Below are the transverse speed of sound and refractive index for 10 crystals with the rock-salt structure, calculated with r2SCAN as implemented in the unnamed code.

```
crystal  transverse speed of sound (km/s)  long-wavelength refractive index
RbF                                  1.91                               1.4
KCl                                  2.29                               1.5
CsF                                  1.52                               1.5
MgO                                  6.12                               1.7
BaS                                  2.47                               2.1
BaSe                                 2.16                               2.2
AgBr                                 1.25                               2.3
BaTe                                 1.90                               2.3
MgSe                                 3.34                               2.4
MgTe                                 2.66                               2.7
```

The transverse speed of sound is highest for MgO, at 6.12 km/s, and lowest for AgBr, at 1.25 km/s. There is no obvious connection between the refractive index and the transverse speed of sound across these crystals. For the 3 crystals that contain magnesium, the mean transverse speed of sound is 4.04 km/s. The rest of the table averages 1.93 km/s.